## Computed values for films with (110) faces that contain nickel: work function and net spin moment per atom

For each of 9 films with (110) faces that contain nickel, the table gives the work function and net spin moment per atom as calculated with PBEsol in VASP 6.6.1.

```
crystal,crystal structure,film,work function (eV),net moment per atom (μB)
Fe2CoNi(110),P4/mmm,6.1 Å,4.94,2.006
Fe3Ni2(110),–,"8 Å, Fe at the surface",4.48,1.895
MnCoNi2(110),F-43m,4.0 Å,4.73,1.713
FeNi4Pt(110),–,"8 Å, Fe at the surface",4.76,0.991
CoNi2Cu2(110),I4/mmm,5.2 Å,4.87,0.594
NiPd(110),P4/mmm,5.7 Å,5.04,0.554
NiPt(110),P4/mmm,7.6 Å,5.39,0.469
Ni3Cu2(110),I4/mmm,7.0 Å,4.90,0.263
FeNiB2(110),Amm2,5.2 Å,5.40,0.157
```

Of the crystals listed, FeNiB2(110) has the largest work function (5.40 eV) and Fe3Ni2(110) the smallest work function (4.48 eV). On the whole, a larger work function goes with a smaller net spin moment per atom. Fe2CoNi(110) is an exception: its work function is larger than that of FeNi4Pt(110) (4.94 eV against 4.76 eV), yet its net spin moment per atom is larger (2.006 μB against 0.991 μB). NiPd(110) and Ni3Cu2(110) likewise break the trend. The work function of NiPd(110) is larger, at 5.04 eV compared with 4.90 eV, whereas its net spin moment per atom is larger: 0.554 μB against 0.263 μB for Ni3Cu2(110).